Band gaps across crystals that contain lutetium

Below are band gaps of 14 crystals that contain lutetium, calculated with PBE+D3(BJ) using CP2K. The structures were relaxed with PBE beforehand. Only the mean atomic mass is not a calculated value. It follows from the formula.

| crystal | structure | mean atomic mass (u) | band gap (eV) |
|---|---|---|---|
| LuAlO3 | R32 | 49.99 | 4.194 |
| Lu4AlGa3O12 | R3 | 56.40 | 3.033 |
| Lu2O3 | P-3m1 | 79.59 | 3.915 |
| LaLuO3 | P3m1 | 72.38 | 3.728 |
| LaLuH6 | R-3m | 39.99 | 0.000 |
| Lu2AlGaO6 | R3 | 54.26 | 3.307 |
| LaLuAl2O6 | R32 | 46.38 | 5.132 |
| LuInCu2 | Heusler | 104.22 | 0.000 |
| Lu4Al3GaO12 | R3 | 52.13 | 3.629 |
| LuGa3O6 | Cm | 48.01 | 2.067 |
| LaLuS3 | P2_1/m | 82.01 | 1.833 |
| LuGaO3 | R32 | 58.54 | 2.834 |
| LaLuAl2O6 | Pmma | 46.38 | 4.176 |
| LaLuO3 | Pnma | 72.38 | 4.645 |

I see no consistent link between the band gap and the mean atomic mass in these data. For the 11 entries that contain oxygen, the band gap averages 3.696 eV. The remaining ones average 0.611 eV.